The following table holds surface energy and mean nearest-neighbour distance of 10 films that contain yttrium, as computed with SevenNet-l3i5 in SevenNet 0.13.0.

\begin{tabular}{lrrrr}
\hline
crystal & crystal structure & film & surface energy (J/m²) & mean nearest-neighbour distance (Å) \\
\hline
LaYO3(11-20) & P3m1 & 5.7 Å & 1.075 & 2.222 \\
YAsO4(110) & I4\_1/amd & 10.0 Å & 0.779 & 1.818 \\
YAgF4(11-20) & R-3m & 6.0 Å & 0.371 & 2.219 \\
YAlO3(11-20) & R-3c & 10.6 Å & 1.211 & 1.952 \\
YGaIn2N4(010) & Cm & 7.1 Å & 1.005 & 2.033 \\
La4Y2O9(001) & C2/m & 8.8 Å & 0.514 & 2.305 \\
Y2Si2O7(110) & C2/m & 16.1 Å & 0.948 & 1.753 \\
YPt2Ge2(110) & P4/nmm & 4.2 Å & 0.831 & 2.595 \\
YPO4(110) & I4\_1/amd & 12.2 Å & 0.842 & 1.682 \\
LaLuY2O6(11-20) & P3m1 & 7.4 Å & 1.077 & 2.192 \\
\hline
\end{tabular}

The mean nearest-neighbour distance does not follow the surface energy in any clear way here. A close match in surface energy (0.831 J/m² for YPt2Ge2(110), 0.842 J/m² for YPO4(110)) goes with a clear difference in mean nearest-neighbour distance (2.595 Å against 1.682 Å). YAlO3(11-20) has the highest surface energy in the table, at 1.211 J/m², and YAgF4(11-20) the lowest, at 0.371 J/m².